The table lists the volume per atom, formation energy and density of 10 crystals that contain sulfur, calculated with SevenNet-0+D3(BJ) in SevenNet. The formula alone fixes the mean atomic mass, so this column is not a calculated result.

| crystal | structure | volume per atom (Å³) | formation energy (eV/atom) | density (g/cm³) | mean atomic mass (u) |
|---|---|---|---|---|---|
| ZrHf2S6 | P-31m | 21.56 | −1.664 | 5.481 | 71.2 |
| PrBiS2Cl2 | P4mm | 23.12 | −1.536 | 5.805 | 80.8 |
| Ti2Si2SN4O | Cm | 12.94 | −1.496 | 3.285 | 25.6 |
| RbLiS | P4/nmm | 22.73 | −1.329 | 3.031 | 41.5 |
| Mo2TeS3 | Imm2 | 19.46 | −0.842 | 5.911 | 69.3 |
| Mo2Se3S | C2/m | 19.49 | −0.815 | 6.544 | 76.8 |
| Ga2In2SeS3 | Cm | 24.74 | −0.623 | 4.566 | 68.0 |
| PtS2 | CdI2 type | 17.43 | −0.461 | 8.231 | 86.4 |
| PtSnSe2S2 | C2/m | 21.97 | −0.392 | 6.749 | 89.3 |
| Cu2BiSbS4 | P2_1/m | 20.54 | −0.350 | 5.923 | 73.3 |

The highest density belongs to PtS2 (8.231 g/cm³), the lowest to RbLiS (3.031 g/cm³). A higher density tends to go with a higher mean atomic mass in this table. Cu2BiSbS4 departs from this tendency: its density is higher than that of PrBiS2Cl2 (5.923 g/cm³ against 5.805 g/cm³), yet its mean atomic mass is lower (73.3 u against 80.8 u).